We calculated the mean nearest-neighbour distance, elastic constant C44 and formation energy for 9 crystals that contain titanium using SevenNet-l3i5 in SevenNet, and the results are gathered in the table.

```
crystal,structure,mean nearest-neighbour distance (Å),C44 (GPa),formation energy (eV/atom)
BaTiO3,R3m,2.061,28.85,-3.094
Ti3InO6,R3,2.002,39.76,-2.521
TiNbN2,P-6,2.054,111.10,-1.252
Ti2NbAs2C,P3m1,2.390,79.79,-0.778
TiTa2V5C4,P3m1,2.051,71.46,-0.515
Ti2CuRu,P4/mmm,2.673,60.88,-0.454
TiCo6SiGe5,P-6m2,2.394,57.66,-0.394
Ti2TaAl3,P4/mmm,2.842,48.97,-0.365
TiCuSb,P6_3/mmc,2.697,43.66,-0.198
```

As a rough rule in this set, the larger the mean nearest-neighbour distance, the higher the formation energy, with some pairs breaking the pattern. The trend does not hold for BaTiO3 compared with TiTa2V5C4. Although BaTiO3 has the larger mean nearest-neighbour distance, 2.061 Å against 2.051 Å, its formation energy of -3.094 eV/atom is lower than the -0.515 eV/atom of TiTa2V5C4. The highest formation energy in the table belongs to TiCuSb, at -0.198 eV/atom. At the other end, BaTiO3 has the lowest formation energy, at -3.094 eV/atom.